# Calculated Poisson's ratio, volume per atom, longitudinal speed of sound and estimated Vickers hardness for crystals that contain phosphorus

With PET-OMAD-S in UPET, we calculate the Poisson's ratio, volume per atom, longitudinal speed of sound and estimated Vickers hardness of 8 crystals that contain phosphorus and list them below.

```
crystal	structure	Poisson's ratio	volume per atom (Å³)	longitudinal speed of sound (km/s)	estimated Vickers hardness (GPa)
Ga7Sb3As3P	P1	0.252	24.56	4.4	5.23
AlGaIn2P4	P3m1	0.292	22.79	5.4	5.23
Si2BP	I-42d	0.213	15.04	9.2	12.68
Ga3As2P	Imm2	0.262	21.79	4.9	5.92
Al2PN	Pmn2_1	0.300	14.57	8.2	8.19
GaIn2AsP2	Cc	0.290	24.36	4.6	4.78
Al2AsP	R3m	0.283	21.63	6.4	5.82
AlGaIn4As2P4	Cm	0.291	24.46	4.8	4.80
```

Of all entries, Si2BP shows the highest estimated Vickers hardness (12.68 GPa), while GaIn2AsP2 shows the lowest estimated Vickers hardness (4.78 GPa). Where the volume per atom is larger, the estimated Vickers hardness tends to be lower. Ga7Sb3As3P and GaIn2AsP2 break the tendency. The volume per atom is larger for Ga7Sb3As3P (24.56 Å³, against 24.36 Å³), while the estimated Vickers hardness is higher for Ga7Sb3As3P (5.23 GPa, against 4.78 GPa). On average, the estimated Vickers hardness is 5.19 GPa for the 5 crystals that contain gallium and 8.90 GPa for the others.

Such calculations say nothing about whether each crystal can be made. Some of the crystals listed exist only on paper.